# Calculated Debye temperature, elastic constant C12, elastic constant C13 and elastic constant C11 for crystals of space group R3

The table below lists the Debye temperature, elastic constant C12, elastic constant C13 and elastic constant C11 of 17 crystals of space group R3, all calculated with rigid-ion Morse in LAMMPS 22 Jul 2025.

| crystal | elastic Debye temperature (K) | C12 (GPa) | C13 (GPa) | C11 (GPa) |
|---|---|---|---|---|
| BaTiFe2O6 | 507.3 | 113 | 85.12 | 277.2 |
| ZrMn2SnO6 | 576.3 | 106 | 123.74 | 285.8 |
| Zr2FeCuO6 | 524.0 | 111 | 86.38 | 291.2 |
| SrTiFe2O6 | 574.9 | 130 | 99.47 | 295.3 |
| ZrTiCo2O6 | 517.6 | 120 | 74.71 | 295.9 |
| Mg2ZrTiO6 | 610.9 | 126 | 83.49 | 305.0 |
| Mg2TiSnO6 | 592.2 | 121 | 82.00 | 305.0 |
| MgTiZnSnO6 | 536.0 | 121 | 76.75 | 306.3 |
| Ti2MnZnO6 | 576.2 | 122 | 71.69 | 310.7 |
| AlCuSn2O6 | 483.0 | 108 | 86.23 | 310.8 |
| Mg3ZnSi2Sn2O12 | 573.3 | 139 | 70.75 | 325.4 |
| Ti2CoNiO6 | 604.1 | 129 | 81.07 | 326.8 |
| Mg2ZrGeO6 | 605.5 | 136 | 85.33 | 329.1 |
| Ti2AlCuO6 | 635.9 | 142 | 87.19 | 356.5 |
| CrFe3O6 | 712.2 | 163 | 159.53 | 386.9 |
| Cr3FeO6 | 727.4 | 167 | 163.93 | 390.9 |
| ScAl3O6 | 839.3 | 183 | 145.00 | 441.9 |

There is a tendency here: where the Debye temperature is higher, the elastic constant C12 is mostly higher as well. One exception is ZrMn2SnO6 compared with ZrTiCo2O6. Although the Debye temperature of ZrMn2SnO6 is higher, at 576.3 K against 517.6 K, its elastic constant C12 of 106 GPa is lower than the 120 GPa of ZrTiCo2O6. No crystal in the table exceeds ScAl3O6 in Debye temperature, which reaches 839.3 K there, and none falls below AlCuSn2O6, at 483.0 K. A close match in Debye temperature does not guarantee one in elastic constant C12. ZrMn2SnO6 and Mg3ZnSi2Sn2O12, at 576.3 K and 573.3 K, have elastic constants C12 of 106 GPa and 139 GPa.